For this screening we calculated the minimum direct gaps of 11 crystals that contain oxygen using TPSS as implemented in Quantum ESPRESSO 7.5, and the results are collected in the table. All calculations start from structures relaxed earlier with PBE. One column, the mean atomic mass, is simply worked out from the formula rather than calculated.

```
crystal,structure,mean atomic mass (u),minimum direct gap (eV)
BaTiO3,cubic perovskite,46.6,2.091
SrTiO3,R3m,36.7,2.823
Ba2SrTi3O9,P3m1,43.3,2.839
LaTiTaO6,Pna2_1,51.5,3.242
Ba2HfTiO6,Amm2,59.7,3.324
Ba2SrZr3O9,P-3m1,52.0,3.589
Na7LiB4O10,P1,16.9,4.111
MgHfO3,C2/m,50.2,4.135
ZrSiO4,I4_1/amd,30.6,5.046
HfSiO4,F-43m,45.1,5.211
HfSiO4,I4_1/amd,45.1,5.919
```

Among these crystals, HfSiO4 (I4_1/amd) has the largest minimum direct gap, at 5.919 eV, while BaTiO3 has the smallest minimum direct gap, at 2.091 eV. We see no clear connection between the mean atomic mass and the minimum direct gap across these crystals. The mean minimum direct gap is 5.392 eV among the 3 crystals that contain silicon and 3.269 eV among the rest.